**Computed estimated Vickers hardness, bulk modulus and Debye temperature of crystals of four elements**

This table gives calculated values of the estimated Vickers hardness, bulk modulus and Debye temperature for 8 crystals of four elements. All values come from PET-MAD-S 1.6 calculations run in UPET 0.3.1.

<table>
<tr><th>crystal</th><th>structure</th><th>estimated Vickers hardness (GPa)</th><th>bulk modulus (GPa)</th><th>elastic Debye temperature (K)</th></tr>
<tr><td>In4SbAsP2</td><td>Pmm2</td><td>3.9</td><td>56</td><td>241</td></tr>
<tr><td>AlIn2SbP2</td><td>Imm2</td><td>4.3</td><td>60</td><td>278</td></tr>
<tr><td>Ga4SbAsP2</td><td>Cm</td><td>6.1</td><td>65</td><td>336</td></tr>
<tr><td>Al6InAs6P</td><td>Imm2</td><td>5.8</td><td>68</td><td>366</td></tr>
<tr><td>Al3Ga2InP6</td><td>P31m</td><td>6.8</td><td>78</td><td>435</td></tr>
<tr><td>Al8GaInP10</td><td>Cm</td><td>6.9</td><td>78</td><td>482</td></tr>
<tr><td>Al4B2P5N</td><td>P1</td><td>11.4</td><td>110</td><td>702</td></tr>
<tr><td>AlGaPN</td><td>Pc</td><td>9.7</td><td>114</td><td>544</td></tr>
</table>

Of all crystals in the table, Al4B2P5N has the highest Debye temperature (702 K), and In4SbAsP2 has the lowest Debye temperature (241 K). The estimated Vickers hardness and the Debye temperature tend to move together in this table, although not every pair of crystals follows the pattern. Not every pair fits. Take Ga4SbAsP2 (estimated Vickers hardness 6.1 GPa, Debye temperature 336 K) and Al6InAs6P (estimated Vickers hardness 5.8 GPa, Debye temperature 366 K): Ga4SbAsP2 has the higher estimated Vickers hardness, yet its Debye temperature is lower. The 3 crystals that contain antimony have a mean Debye temperature of 285 K, the others one of 506 K.